# Change in volume per atom and distance to the site's neighbours for a set of point defects in crystals that contain oxygen

The table lists the change in volume per atom and distance to the site's neighbours of 9 point defects in crystals that contain oxygen, calculated with PBEsol in VASP.

<table>
<tr><th>crystal</th><th>crystal structure</th><th>defect</th><th>change in volume (%)</th><th>mean distance to neighbours (Å)</th></tr>
<tr><td>Li8SnO6</td><td>R-3</td><td>12.5% Pb</td><td>22.10</td><td>2.3451</td></tr>
<tr><td>Li2O</td><td>antifluorite</td><td>6.25% Cd</td><td>12.35</td><td>2.2509</td></tr>
<tr><td>IrO2</td><td>Pa-3</td><td>6.25% P</td><td>3.73</td><td>2.0532</td></tr>
<tr><td>NbNO</td><td>P2_1/c</td><td>25% C</td><td>1.10</td><td>2.1453</td></tr>
<tr><td>Bi2SeO2</td><td>I4/mmm</td><td>10% Pb</td><td>0.52</td><td>2.4287</td></tr>
<tr><td>MgZnO2</td><td>Pmn2_1</td><td>6.25% N, +1% biaxial strain in the (001) plane</td><td>0.14</td><td>1.9875</td></tr>
<tr><td>GaInO3</td><td>P6_3/mmc</td><td>25% Ge</td><td>−1.04</td><td>2.1395</td></tr>
<tr><td>PbTiO3</td><td>P4mm</td><td>8.33% H</td><td>−2.83</td><td>2.0058</td></tr>
<tr><td>ZrTiO4</td><td>Pmc2_1</td><td>12.5% P</td><td>−6.85</td><td>2.6259</td></tr>
</table>

Within this table, distance to the site's neighbours does not follow change in volume per atom in any evident way. The change in volume per atom ranges from −6.85 % for ZrTiO4 with 12.5% P to 22.10 % for Li8SnO6 with 12.5% Pb.